## Computed volume per atom and band gap for crystals of space group P3

The table below lists volume per atom and band gap for 8 crystals of space group P3, calculated with PBEsol in VASP.

<table>
<tr><th>crystal</th><th>volume per atom (Å³)</th><th>band gap (eV)</th></tr>
<tr><td>ZrSi3O8</td><td>18.603</td><td>5.2</td></tr>
<tr><td>HfSi3O8</td><td>18.525</td><td>5.1</td></tr>
<tr><td>TiSi3O8</td><td>17.704</td><td>4.3</td></tr>
<tr><td>GaIn4BN6</td><td>12.758</td><td>0.3</td></tr>
<tr><td>TaNbVN3</td><td>10.604</td><td>0.0</td></tr>
<tr><td>Pd6Si2Ge</td><td>14.186</td><td>0.0</td></tr>
<tr><td>Ta3WMo2N6</td><td>11.003</td><td>0.0</td></tr>
<tr><td>Ta3Nb3C2N</td><td>13.484</td><td>0.0</td></tr>
</table>

Volume per atom tends to follow band gap: the entries with a larger band gap mostly show a larger volume per atom. Compare GaIn4BN6 with Pd6Si2Ge: band gap 0.3 eV against 0.0 eV, so GaIn4BN6 has the larger band gap. Its volume per atom, 12.758 Å³, is still smaller than the 14.186 Å³ of Pd6Si2Ge. For TiSi3O8 4.3 eV, ZrSi3O8 5.2 eV, HfSi3O8 5.1 eV, where one element moves down its group, band gap changes direction along the way.